Computed band gap, density and mean nearest-neighbour distance for crystals of three elements

For 6 crystals of three elements, the band gap, density and mean nearest-neighbour distance were calculated with HSE12 using VASP 6.6.1, and the results are given in the following table. Unlike the other columns, the mean atomic mass was taken from the formula rather than calculated.

| crystal | structure | band gap (eV) | mean atomic mass (u) | density (g/cm³) | mean nearest-neighbour distance (Å) |
|---|---|---|---|---|---|
| MgSiAs2 | I-42d | 2.045 | 51 | 3.627 | 2.41 |
| AlAgS2 | I-42d | 3.562 | 50 | 3.882 | 2.33 |
| MgSnAs2 | I-42d | 1.564 | 73 | 4.448 | 2.61 |
| BaSnO3 | cubic perovskite | 3.223 | 61 | 7.260 | 2.23 |
| HgCdTe2 | P3m1 | 0.846 | 142 | 6.718 | 2.83 |
| BaZrO3 | cubic perovskite | 5.210 | 55 | 6.264 | 2.27 |

Crystals with a larger band gap tended to have a smaller mean nearest-neighbour distance. This tendency did not hold for AlAgS2 and BaSnO3. Although AlAgS2 had the larger band gap (3.562 eV against 3.223 eV), its mean nearest-neighbour distance of 2.33 Å was larger than the 2.23 Å of BaSnO3. The largest mean nearest-neighbour distance in the table was that of HgCdTe2 (2.83 Å), and the smallest was that of BaSnO3 (2.23 Å).